Summary of electron affinity, ionisation energy and band gap in films with (110) faces

The table lists electron affinity, ionisation energy and band gap for 8 films with (110) faces, calculated with PBE+D3(BJ) in Quantum ESPRESSO 7.5. The geometries come from an earlier PBE relaxation.

\begin{tabular}{lrrrrr}
\hline
crystal & crystal structure & film & electron affinity (eV) & ionisation energy (eV) & band gap (eV) \\
\hline
SnO2(110) & I-42d & 10.3 Å & 6.1 & 7.8 & 1.712 \\
SiC(110) & zinc blende & 6.2 Å, H-capped & 2.7 & 5.2 & 2.461 \\
Na2Te(110) & – & 8 Å, Na at the surface & 2.7 & 4.6 & 1.846 \\
NaCl(110) & rock salt & 12.1 Å & 2.0 & 6.3 & 4.300 \\
K4Na2Te3(110) & – & 8 Å, K at the surface & 1.8 & 3.5 & 1.778 \\
AlCuTe2(110) & I-42d & 10.8 Å & 4.1 & 5.0 & 0.937 \\
Na2Ag4Te3(110) & – & 8 Å, Ag at the surface & 4.9 & 5.3 & 0.311 \\
CsI(110) & CsCl type & 16.5 Å & 1.6 & 4.9 & 3.348 \\
\hline
\end{tabular}

The largest band gap belongs to NaCl(110) (4.300 eV), the smallest to Na2Ag4Te3(110) (0.311 eV). Broadly, a crystal with a larger electron affinity has a smaller band gap. An exception: SiC(110) has the larger electron affinity (2.7 eV against 1.8 eV for K4Na2Te3(110)) but a larger band gap (2.461 eV against 1.778 eV). Averaged over the 4 crystals that contain tellurium, the band gap is 1.218 eV. For the rest it is 2.955 eV.